Here are the calculated maximum shift of a host atom, outward shift of the neighbours and defect formation energy for 10 point defects in crystals that contain lead, obtained with MACE-MPA-0 in MACE.

| crystal | crystal structure | defect | max. shift of a host atom (Å) | mean outward shift of neighbours (Å) | defect formation energy (eV) |
|---|---|---|---|---|---|
| CaSn2Pb | P2/m | Sn vacancy (site 3 of 4), cell of 23 atoms | 0.099 | -0.031 | 0.6 |
| Si2Ge4SnPb | I-4 | Pb vacancy, cell of 31 atoms | 0.391 | -0.376 | 1.3 |
| Li7Pb2 | Cmmm | Li-on-Pb antisite (next to 13 Li and 1 Pb), cell of 36 atoms | 0.138 | 0.052 | 1.5 |
| Ag5SnPbO6 | P312 | O vacancy, cell of 25 atoms | 0.346 | -0.101 | 1.9 |
| Pb5Se3S2 | C2/m | Pb-on-Se antisite (site 1 of 2), cell of 30 atoms | 0.109 | 0.062 | 2.5 |
| SiGe2Pb3C6 | P31m | Pb vacancy, cell of 35 atoms | 0.316 | 0.024 | 2.5 |
| CaPbTe2 | P4/mmm | Pb-on-Ca antisite, cell of 32 atoms | 0.044 | 0.044 | 2.5 |
| Ba3HfPb2O9 | P4/mmm | Hf-on-Ba antisite (site 2 of 2), cell of 30 atoms | 0.573 | -0.372 | 2.9 |
| Ti4HgPbC2 | P-6m2 | Ti vacancy (site 1 of 2), cell of 31 atoms | 0.094 | 0.094 | 3.5 |
| PbSb2O6 | P-31m | O vacancy, cell of 26 atoms | 0.182 | -0.013 | 3.8 |

Of the crystals in the table, the Hf-on-Ba antisite in Ba3HfPb2O9 has the largest maximum shift of a host atom, 0.573 Å, and the Pb-on-Ca antisite in CaPbTe2 the smallest maximum shift of a host atom, 0.044 Å. Crystals with a larger maximum shift of a host atom mostly have a smaller outward shift of the neighbours, though not without exceptions.

Compare the Li-on-Pb antisite in Li7Pb2 with the Sn vacancy in CaSn2Pb: maximum shift of a host atom 0.138 Å against 0.099 Å, outward shift of the neighbours 0.052 Å against -0.031 Å. The maximum shift of a host atom of the Li-on-Pb antisite in Li7Pb2 is larger, and still its outward shift of the neighbours is larger. The same kind of exception occurs for the Pb-on-Se antisite in Pb5Se3S2 and the Pb-on-Ca antisite in CaPbTe2. Although the Pb-on-Se antisite in Pb5Se3S2 has the larger maximum shift of a host atom of the two (0.109 Å against 0.044 Å), its outward shift of the neighbours is larger: 0.062 Å against 0.044 Å. The mean maximum shift of a host atom is 0.367 Å for the 3 crystals that contain oxygen and 0.170 Å for the remainder.